Listed below are the substitution energy, change in volume per atom and distance to the site's neighbours of 17 tellurium-doped crystals that contain phosphorus, as obtained from calculations at the PET-OMat-S level with UPET 0.3.1.

\begin{tabular}{lrrrrr}
\hline
crystal & crystal structure & defect & substitution energy (eV) & change in volume (\%) & mean distance to neighbours (Å) \\
\hline
B3AsP2 & Imm2 & Te-doped, cell of 30 atoms & 1.9 & 1.793 & 2.23 \\
InB2AsP2 & I-4m2 & Te-doped, cell of 30 atoms & 1.6 & 3.162 & 2.37 \\
LiCrPBr & P3m1 & Te-doped, cell of 36 atoms & 1.2 & 0.512 & 2.78 \\
Al3As2P & Imm2 & Te-doped, cell of 30 atoms & 0.9 & 2.362 & 2.70 \\
GaAlP2 & R3m & Te-doped, cell of 28 atoms & 0.8 & 2.470 & 2.68 \\
In4PN3 & P-43m & Te-doped, cell of 32 atoms & 0.7 & 2.536 & 2.72 \\
GaP & zinc blende & Te-doped, cell of 54 atoms & 0.7 & 1.441 & 2.66 \\
AlGa5As3P3 & Pm & Te-doped, cell of 24 atoms & 0.6 & 2.597 & 2.68 \\
AlGa2As2P & P3m1 & Te-doped, cell of 24 atoms & 0.5 & 2.560 & 2.70 \\
Al2Ga5As6P & R3m & Te-doped, cell of 42 atoms & 0.5 & 1.614 & 2.72 \\
CdGeP2 & I-42d & Te-doped, cell of 32 atoms & 0.4 & 2.654 & 2.78 \\
Mg3P2 & Ia-3 & Te-doped, cell of 40 atoms & 0.4 & 1.972 & 2.88 \\
Ga2In3AsP4 & R3m & Te-doped, cell of 30 atoms & 0.1 & 2.917 & 2.83 \\
In7As4P3 & R3 & Te-doped, cell of 28 atoms & -0.1 & 2.148 & 2.91 \\
Al3GaSb2AsP & Pm & Te-doped, cell of 32 atoms & -0.2 & 0.281 & 2.76 \\
Ga3SbAsP & P3m1 & Te-doped, cell of 24 atoms & -0.2 & 0.900 & 2.72 \\
In2SbP & P3m1 & Te-doped, +0.5\% biaxial strain in the (0001) plane, cell of 36 atoms & -0.5 & 0.298 & 2.90 \\
\hline
\end{tabular}

Of all entries, Te-doped In7As4P3 has the largest distance to the site's neighbours and Te-doped B3AsP2 the smallest distance to the site's neighbours, at 2.91 Å and 2.23 Å respectively. An inverse relation between distance to the site's neighbours and substitution energy is apparent. Crystals whose distance to the site's neighbours is larger generally have a lower substitution energy, though not in every case. Te-doped LiCrPBr and Te-doped AlGa2As2P go against this tendency. Te-doped LiCrPBr has the larger distance to the site's neighbours of the two (2.78 Å against 2.70 Å). Yet its substitution energy is higher: 1.2 eV against 0.5 eV.

Only neutral defects are considered, and the energies refer to exchange of atoms with the pure elements.